### The maximum zone-centre phonon frequency without LO shift, longitudinal speed of sound and Debye temperature of crystals of space group Pmn2_1

We computed the maximum zone-centre phonon frequency without LO shift, longitudinal speed of sound and Debye temperature of 9 crystals of space group Pmn2_1 at the PBEsol level in VASP, and the table gathers the values.

\begin{tabular}{lrrr}
\hline
crystal & max. phonon at Γ, no LO shift (cm⁻¹) & longitudinal speed of sound (km/s) & elastic Debye temperature (K) \\
\hline
Cd2SeS & 283.9 & 3.9 & 198.92 \\
In2TeS & 290.9 & 3.0 & 190.44 \\
Mg2TeSe & 293.0 & 4.0 & 203.51 \\
NiPdSi2 & 435.0 & 6.2 & 446.23 \\
RuAsP & 456.2 & 6.9 & 551.07 \\
OsSnO & 566.5 & 3.4 & 253.34 \\
InBAsP & 682.7 & 5.6 & 408.54 \\
B2PN & 996.3 & 12.5 & 1273.44 \\
SiCN2 & 1160.1 & 11.1 & 1057.37 \\
\hline
\end{tabular}

Crystals with a higher longitudinal speed of sound mostly show a higher Debye temperature too, although not every pair need follow this. The trend does not hold for Cd2SeS and OsSnO. Although the longitudinal speed of sound of Cd2SeS is higher (3.9 km/s versus 3.4 km/s), its Debye temperature (198.92 K) is lower than that of OsSnO (253.34 K). The mean longitudinal speed of sound is 8.3 km/s among the 3 entries that contain phosphorus and 5.3 km/s among those that do not.